Computed maximum shift of a host atom, outward shift of the neighbours and defect formation energy of nitrogen vacancies in crystals that contain nitrogen

Here you will find calculated values of the maximum shift of a host atom, outward shift of the neighbours and defect formation energy for 9 nitrogen vacancies in crystals that contain nitrogen. The calculations were done with PET-OMat-S+D3(BJ) in UPET 0.3.1.

```
crystal    crystal structure                                               defect  max. shift of a host atom (Å)  mean outward shift of neighbours (Å)  defect formation energy (eV)
Al5InN6                   Cm            N vacancy (site 6 of 6), cell of 35 atoms                           0.32                                -0.025                           3.5
ZnSiN2                   R3m  N vacancy (next to 3 Si and 1 Zn), cell of 27 atoms                           0.24                                -0.054                           4.5
YSc3In2N6               Amm2  N vacancy (next to 1 In and 5 Sc), cell of 23 atoms                           0.42                                 0.017                           3.3
Si3N4                   P31c            N vacancy (site 3 of 4), cell of 27 atoms                           0.10                                -0.047                           3.0
GaAlN2                  P3m1  N vacancy (next to 1 Al and 3 Ga), cell of 31 atoms                           0.07                                -0.034                           3.4
GaInN2                    Cm            N vacancy (site 6 of 6), cell of 35 atoms                           0.29                                -0.021                           1.7
Si2GeN4               P2_1/m            N vacancy (site 3 of 4), cell of 27 atoms                           0.22                                -0.057                           4.3
YScAlN3                 P3m1   N vacancy (next to 3 Al and 3 Y), cell of 23 atoms                           0.10                                 0.061                           3.7
Sc4AlN5                 C2/m  N vacancy (next to 2 Al and 4 Sc), cell of 29 atoms                           0.11                                 0.073                           3.8
```

In this table, the maximum shift of a host atom and the defect formation energy show no clear relation to each other.

All defects are treated as neutral. Their energies refer to atoms exchanged with the pure elements.